## Computed electron affinity and band gap for films that contain calcium

We calculated the electron affinity and band gap of 12 films that contain calcium using LDA as implemented in VASP 6.6.1. The table below collects the values. The atomic positions and cells came from an earlier relaxation with PBEsol.

| crystal | crystal structure | film | electron affinity (eV) | band gap (eV) |
|---|---|---|---|---|
| CaF2(001) | Pnma | 3.5 Å | 2.0 | 7.409 |
| SrCa2F6(100) | I4/mmm | 7.8 Å | 1.3 | 5.766 |
| SrCaH4(010) | – | 14 Å, H at the surface | 1.4 | 2.638 |
| CaPbS2(11-20) | R-3m | 4.1 Å | 2.7 | 2.523 |
| CaH2(110) | fluorite | 5.7 Å | 2.2 | 1.118 |
| Ca2SbCl(11-20) | P3m1 | 11.4 Å | 3.1 | 1.103 |
| Ca2ZnN2(110) | I4/mmm | 10.0 Å | 2.9 | 0.932 |
| CaLiP(10-10) | P-62m | 12.0 Å | 2.2 | 0.925 |
| Ca3Mo3Se4O8(001) | – | 8 Å, Se at the surface | 5.0 | 0.925 |
| CaAgSb(010) | Pnma | 9.1 Å | 3.6 | 0.323 |
| Sr2Ca2SiGe(100) | Pmn2_1 | 9.8 Å | 2.9 | 0.204 |
| CaMgSi(001) | Pnma | 8.2 Å | 2.7 | 0.182 |

Crystals with a larger electron affinity mostly had a smaller band gap. A counterexample came from Ca2SbCl(11-20) and CaMgSi(001): with 3.1 eV the electron affinity of Ca2SbCl(11-20) was larger than the 2.7 eV of CaMgSi(001), but its band gap of 1.103 eV was larger than 0.182 eV. The comparison of Ca3Mo3Se4O8(001) with Sr2Ca2SiGe(100) turned up a further case. The electron affinity of Ca3Mo3Se4O8(001) was larger (5.0 eV versus 2.9 eV), and yet the band gap of Ca3Mo3Se4O8(001) was larger (0.925 eV versus 0.204 eV).